Calculated volume per atom and lattice parameter b for crystals of space group Pmm2 that contain iridium

We run PBE calculations in Quantum ESPRESSO 7.5 on 6 crystals of space group Pmm2 that contain iridium and collect their volume per atom and lattice parameter b in the table below.

```
crystal    volume per atom (Å³)   b (Å)
Co3Ir                      12.0  4.1341
Ta5NbPtIr                  17.3  5.1866
FeNi2Ir                    12.2  3.6816
CoRh2Ir                    13.6  4.3185
Rh3Ir                      14.2  4.4021
IrRu3                      13.9  4.3151
```

Ta5NbPtIr has the largest volume per atom in the table, 17.3 Å³, and Co3Ir has the smallest, 12.0 Å³. When the lattice parameter b goes up, the volume per atom mostly goes up with it. Take Co3Ir and FeNi2Ir. The lattice parameter b of Co3Ir is larger, 4.1341 Å against 3.6816 Å, but its volume per atom, 12.0 Å³, is smaller than that of FeNi2Ir, 12.2 Å³.